**Survey of crystals of space group R3 that contain oxygen with respect to lattice parameter a and minimum optical phonon frequency**

This section reports calculated lattice parameter a and minimum optical phonon frequency for 10 crystals of space group R3 that contain oxygen. All values were obtained with SevenNet-l3i5 as implemented in SevenNet.

| crystal | a (Å) | min. optical phonon at Γ (cm⁻¹) |
|---|---|---|
| Li2NbPO6 | 4.972 | 166.6 |
| ZrTiZn2O6 | 5.289 | 104.8 |
| ScFeBi2O6 | 5.701 | 79.3 |
| YAlIn2O6 | 5.470 | 133.7 |
| Na2Ta2S3O3 | 6.029 | -54.9 |
| Nb2Ag2Se3O3 | 6.300 | -30.8 |
| Lu3GaO6 | 5.499 | 107.7 |
| Na2Sb2S3O3 | 5.519 | -286.0 |
| ScAlGaBiO6 | 5.341 | 132.4 |
| MnFeSb2O6 | 5.641 | -225.1 |

There is a general tendency for the minimum optical phonon frequency to be lower in crystals with a larger lattice parameter a. The tendency does not hold for Nb2Ag2Se3O3 and Na2Sb2S3O3: with 6.300 Å the lattice parameter a of Nb2Ag2Se3O3 is larger than the 5.519 Å of Na2Sb2S3O3, while the minimum optical phonon frequency of Nb2Ag2Se3O3, -30.8 cm⁻¹, is higher than that of Na2Sb2S3O3, -286.0 cm⁻¹. Of the crystals in the table, Li2NbPO6 has the highest minimum optical phonon frequency at 166.6 cm⁻¹, and Na2Sb2S3O3 the lowest at -286.0 cm⁻¹. A negative value among the phonon frequencies stands for an imaginary frequency. It follows that the structure is unstable in the form in which it was calculated.